Mean nearest-neighbour distances for a set of crystals that contain calcium

The mean nearest-neighbour distances listed here for 12 crystals that contain calcium are calculated values. We obtained them with PET-OMat-S in UPET. The column with the mean atomic mass was not calculated. It is simply worked out from the chemical formula.

```
crystal	structure	mean nearest-neighbour distance (Å)	mean atomic mass (u)
CaTiO3	Amm2	1.9733	27
Ca2MnPbO6	I4/m	2.0587	44
Ca2VPtO6	C2/m	2.0636	42
Ca2TiVO6	P4/mmm	2.0876	27
Ba2CaTeO6	Fm-3m	2.2019	54
Ca2MnHgO4	P4/mmm	2.2094	50
BaCaF4	R-3m	2.4523	42
CaGa2P2	R-3m	2.5467	48
Ca2LiPt	R3m	2.7774	71
CaZn5Te6	P-31m	2.9120	94
CaSn	Cmcm	3.1009	79
CaLaSn5Pb	Pmm2	3.3570	122
```

As a rule, the mean nearest-neighbour distance is larger where the mean atomic mass is higher. This is a tendency, not a strict law. Ca2MnPbO6 and Ca2TiVO6 go against this tendency. Ca2MnPbO6 has the higher mean atomic mass of the two (44 u against 27 u), yet its mean nearest-neighbour distance (2.0587 Å) is smaller than that of Ca2TiVO6 (2.0876 Å).